This table holds the maximum gap near the Fermi level and maximum atomic spin moment of 15 point defects in crystals that contain aluminium, calculated with HSE06 in the unnamed plane-wave code. The structures were relaxed beforehand with PBE, not with the method used here.

| crystal | crystal structure | defect | max. gap near the Fermi level (eV) | max. spin moment of an atom (μB) |
|---|---|---|---|---|
| AlN | zinc blende | Cd-doped, cell of 54 atoms | 3.575 | 0.147 |
| Al5GaN6 | Cm | C-doped, cell of 36 atoms | 3.004 | 0.371 |
| Mg3AlGaO6 | R3m | Cl-doped, cell of 44 atoms | 2.428 | 0.070 |
| AlGa2B2N5 | Imm2 | C-doped, cell of 50 atoms | 2.111 | 0.300 |
| ScAlO3 | R32 | P-doped, cell of 40 atoms | 1.975 | 0.340 |
| AlFe2BiO6 | R3 | Ti-doped, cell of 40 atoms | 1.898 | 3.958 |
| Al2S3 | Cc | Cl-doped, cell of 30 atoms | 1.875 | 0.234 |
| ScAlIn2N4 | P-42m | 12.5% Cd | 1.519 | 0.159 |
| GaAlN2 | Cm | Ga interstitial, cell of 49 atoms | 1.475 | 0.070 |
| AlGaAsP | I2_12_12_1 | Ge-doped, cell of 32 atoms | 1.464 | 0.169 |
| YSc2Al2InN6 | P1 | Sc vacancy (site 2 of 2), cell of 35 atoms | 1.446 | 0.597 |
| Al2InN3 | Cmc2_1 | In vacancy, cell of 47 atoms | 1.098 | 0.520 |
| Al3As2P | Imm2 | As vacancy, cell of 29 atoms | 0.938 | 0.064 |
| InAlN2 | Cm | Si-doped, cell of 36 atoms | 0.540 | 0.203 |
| Cr4AlCuS8 | F-43m | Mn-doped, cell of 28 atoms | 0.418 | 3.755 |

The maximum atomic spin moment and the maximum gap near the Fermi level do not appear to be related in any clear way here. The maximum atomic spin moment ranges from 0.064 μB for the As vacancy in Al3As2P to 3.958 μB for Ti-doped AlFe2BiO6.